This table gives calculated values of the volume per atom and density for 15 crystals of space group P3m1. The calculations used r2SCAN and were carried out in GPAW 26.7.0. The mean atomic mass requires no calculation of the crystal, since it is fixed by the chemical formula.

```
crystal	mean atomic mass (u)	volume per atom (Å³)	density (g/cm³)
TaMo7N8	60.3	10.137	9.88
TiNb2Mo3N6	50.5	10.193	8.22
MnFeNi	56.5	10.338	9.07
AlCuO2	30.6	11.065	4.60
CaZn2O3	36.5	13.546	4.47
Si3GeSnC3	39.0	14.136	4.58
BaGaGeH	70.2	21.464	5.43
Al5BAs6	49.6	21.496	3.83
NaAlS2	28.5	23.256	2.04
AlBSb2	70.3	23.530	4.96
AlIn2As3	80.2	26.483	5.03
SiSn	73.4	27.152	4.49
Cd4HgSe5	104.5	28.972	5.99
GaIn3Sb2As2	100.9	30.300	5.53
Zn2CdTe3	104.3	30.456	5.69
```

The volume per atom and the mean atomic mass vary largely in the same direction: a larger volume per atom usually coincides with a higher mean atomic mass. NaAlS2 and TaMo7N8 do not follow the tendency. The volume per atom is 23.256 Å³ for NaAlS2 and 10.137 Å³ for TaMo7N8, so larger for NaAlS2, while the mean atomic mass of NaAlS2 (28.5 u) is lower than that of TaMo7N8 (60.3 u).